Listed below are 11 phosphorus-doped crystals together with their distance to the site's neighbours, change in volume per atom and substitution energy. All values were calculated with PBEsol using GPAW.

```
crystal	crystal structure	defect	mean distance to neighbours (Å)	change in volume (%)	substitution energy (eV)
CdO	rock salt	P-doped, cell of 32 atoms	2.507	3.301	3.942
ZrSiC2	P3m1	P-doped, cell of 36 atoms	2.325	2.732	-0.979
Zr4Al2CS	P-3m1	P-doped, cell of 32 atoms	2.462	2.294	-0.429
Si3Sn	R3m	P-doped, cell of 28 atoms	2.477	-0.280	0.409
Ge	P6_3/mmc	P-doped, cell of 36 atoms	2.417	-0.475	0.328
Si2GeSn	P-4m2	P-doped, cell of 32 atoms	2.366	-0.626	0.519
Si5Ge3	P3m1	P-doped, cell of 32 atoms	2.370	-0.796	0.242
Si3Ge	Fmm2	P-doped, cell of 32 atoms	2.346	-0.850	0.048
Si4Ge3C	P-43m	P-doped, cell of 32 atoms	2.317	-0.886	-0.413
Zr2Sn2Se3S5	Cm	P-doped, cell of 24 atoms	2.593	-0.969	2.275
LiBeAs	P4/nmm	P-doped, cell of 24 atoms	2.237	-1.237	-0.287
```

A tendency can be seen for the distance to the site's neighbours to be larger in crystals whose substitution energy is higher. This does not hold for every pair. P-doped Si2GeSn has a higher substitution energy than P-doped Zr4Al2CS (0.519 eV against −0.429 eV), but a smaller distance to the site's neighbours (2.366 Å against 2.462 Å). The tendency is also broken by P-doped LiBeAs and P-doped ZrSiC2. With −0.287 eV, the substitution energy of P-doped LiBeAs is higher than the −0.979 eV of P-doped ZrSiC2, whereas its distance to the site's neighbours of 2.237 Å is smaller than the 2.325 Å of P-doped ZrSiC2. The distance to the site's neighbours of P-doped Zr2Sn2Se3S5, 2.593 Å, is the largest value in the table. At the other end, 2.237 Å is obtained for P-doped LiBeAs. All defects are taken as neutral. Their energies are given for atoms exchanged with the pure elements.